# Calculated band gaps for crystals that contain antimony

The values below were calculated, not measured. They cover band gaps for 10 crystals that contain antimony and were obtained with r2SCAN0 in VASP 6.6.1. Before these calculations, the structures had been relaxed with PBE. The mean atomic mass was derived from the formula alone.

| crystal | structure | band gap (eV) | mean atomic mass (u) |
|---|---|---|---|
| GaAlSb2 | P-4m2 | 1.8 | 85.1 |
| GaAlSb2 | P3m1 | 1.7 | 85.1 |
| Al2In3Sb3P2 | Imm2 | 1.7 | 82.6 |
| LaZnSbO | P4/nmm | 1.6 | 85.5 |
| In4SbP3 | P-43m | 1.5 | 84.2 |
| RuSb2 | Pnnm | 1.4 | 114.9 |
| In3SbP2 | Imm2 | 1.4 | 88.0 |
| GaIn2Sb3 | I-4m2 | 0.8 | 110.8 |
| GaInSb2 | F-43m | 0.5 | 107.0 |
| AlGaBiSb | Pmm2 | 0.2 | 106.9 |

A tendency showed between band gap and mean atomic mass: as one rose, the other mostly fell. Against this tendency, RuSb2 had a larger band gap than AlGaBiSb (1.4 eV and 0.2 eV) but a higher mean atomic mass (114.9 u and 106.9 u).